# Maximum atomic spin moments of crystals that contain silicon

The maximum atomic spin moments shown here for 11 crystals that contain silicon were not measured but calculated, with MS2 as implemented in GPAW. The crystal structures had been relaxed beforehand with PBEsol. Values of the mean atomic mass were taken from the chemical formula and did not come from the calculations.

| crystal | max. spin moment of an atom (μB) | mean atomic mass (u) |
|---|---|---|
| CoMoSi (half-Heusler) | 0.383 | 60.99 |
| TiCo6SiGe5 (P6mm) | 0.451 | 60.98 |
| Fe2NiSi (F-43m) | 2.643 | 49.62 |
| Fe3Si (Fm-3m) | 2.425 | 48.91 |
| VNiSi (half-Heusler) | 0.819 | 45.91 |
| CoSi (CsCl type) | 0.928 | 43.51 |
| FeSi (P6/mmm) | 1.393 | 41.97 |
| MnSi (P2_13) | 1.064 | 41.51 |
| Li2NiSiO4 (Fmm2) | 1.656 | 20.58 |
| Li2FeSiO4 (I-42m) | 3.399 | 20.23 |
| Li2MnSiO4 (I-42m) | 4.318 | 20.11 |

Crystals with a higher mean atomic mass generally had a smaller maximum atomic spin moment. An exception to this tendency was Fe2NiSi: its mean atomic mass was higher than that of MnSi (49.62 u against 41.51 u), yet its maximum atomic spin moment was larger (2.643 μB against 1.064 μB).

The crystals Li2NiSiO4 and Li2FeSiO4 had nearly the same mean atomic mass (20.58 u and 20.23 u) but clearly different values of maximum atomic spin moment (1.656 μB and 3.399 μB). Among these crystals, CoMoSi had the smallest maximum atomic spin moment (0.383 μB) and Li2MnSiO4 the largest (4.318 μB). The 3 crystals that contain oxygen had a mean maximum atomic spin moment of 3.124 μB, against 1.263 μB for the others.